The table holds calculated lattice parameter c and minimum direct gap for 6 crystals of space group I4mm. The method was PW91, and the program was SIESTA.

```
crystal  c (Å)  minimum direct gap (eV)
WGeO5    8.912                      1.8
TaVO5    9.125                      0.2
TiWO5    9.231                      0.7
WSnO5    9.396                      1.7
TaNbO5   9.576                      1.2
HfWO5    9.625                      1.4
```

Sort the crystals by lattice parameter c. The minimum direct gap then rises and falls without a clear trend. Of all the crystals, WGeO5 has the largest minimum direct gap. It is 1.8 eV. At the other end stands TaVO5, with 0.2 eV.